Computed electron affinity, minimum direct gap and ionisation energy of films that contain carbon

The table lists the electron affinity, minimum direct gap and ionisation energy of 11 films that contain carbon, calculated with HSE06 in VASP. Geometries come from a prior relaxation with PBEsol.

| crystal | crystal structure | film | electron affinity (eV) | minimum direct gap (eV) | ionisation energy (eV) |
|---|---|---|---|---|---|
| CsRb3CuIrC4(11-20) | P3m1 | 10.9 Å | 1.17 | 0.987 | 2.2 |
| CdCN2(110) | I-42d | 3.4 Å | 2.42 | 4.421 | 6.1 |
| Sc3C2F(11-20) | P-3m1 | 8.3 Å | 2.44 | 1.173 | 3.5 |
| ZrSiC2(11-20) | R3m | 8.2 Å | 2.62 | 1.500 | 4.0 |
| TiC(110) | zinc blende | 14.9 Å | 3.10 | 0.922 | 3.9 |
| TiSi3C4(11-20) | P3m1 | 7.8 Å | 3.73 | 1.634 | 5.3 |
| Ti2CO2(100) | I-4m2 | 9.8 Å | 3.81 | 0.879 | 4.7 |
| In2CS(11-20) | P3m1 | 7.6 Å | 4.10 | 1.235 | 5.3 |
| SiGe5C6(10-10) | P31m | 14.3 Å | 4.13 | 1.218 | 4.8 |
| SiSnC2(11-20) | R3m | 10.0 Å | 4.37 | 1.406 | 5.5 |
| Si3GeC2(010) | Cc | 15.2 Å | 4.86 | 1.042 | 5.2 |

Across the table, CdCN2(110) is at the top end of the minimum direct gap range with 4.421 eV, and Ti2CO2(100) is at the bottom end with 0.879 eV. In general, a larger minimum direct gap goes with a higher ionisation energy in this table. One exception is Sc3C2F(11-20) compared with Ti2CO2(100). Its minimum direct gap of 1.173 eV exceeds the 0.879 eV of Ti2CO2(100), while its ionisation energy of 3.5 eV is lower than the 4.7 eV of Ti2CO2(100).